Computed density, product of resistivity and mean free path and Drude plasma energy of selected crystals of two elements

The following density, product of resistivity and mean free path and Drude plasma energy of 6 crystals of two elements come from calculations I ran in GPAW 26.7.0 with PBE.

```
crystal             density (g/cm³)  resistivity × mean free path (×10⁻¹⁶ Ω m²)  Drude plasma energy (eV)
TaAs2 (I4/mmm)                10.81                                       7.614                     8.120
YCu (CsCl type)                6.00                                      11.644                     5.042
ScIn3 (Cu3Au type)             6.97                                      10.705                     6.097
Co2Cu (CdI2 type)              8.87                                       7.889                     6.245
LiPt (WC type)                11.93                                       9.720                     6.769
CoAs (NiAs type)               8.03                                       8.279                     5.527
```

- At the top end of density is LiPt with 11.93 g/cm³. At the bottom end is YCu with 6.00 g/cm³.
- As a rule, a higher Drude plasma energy goes with a higher density in this table, with some exceptions.
- The tendency does not hold for TaAs2 and LiPt. Although TaAs2 has the higher Drude plasma energy, 8.120 eV compared with 6.769 eV, its density of 10.81 g/cm³ is lower than the 11.93 g/cm³ of LiPt.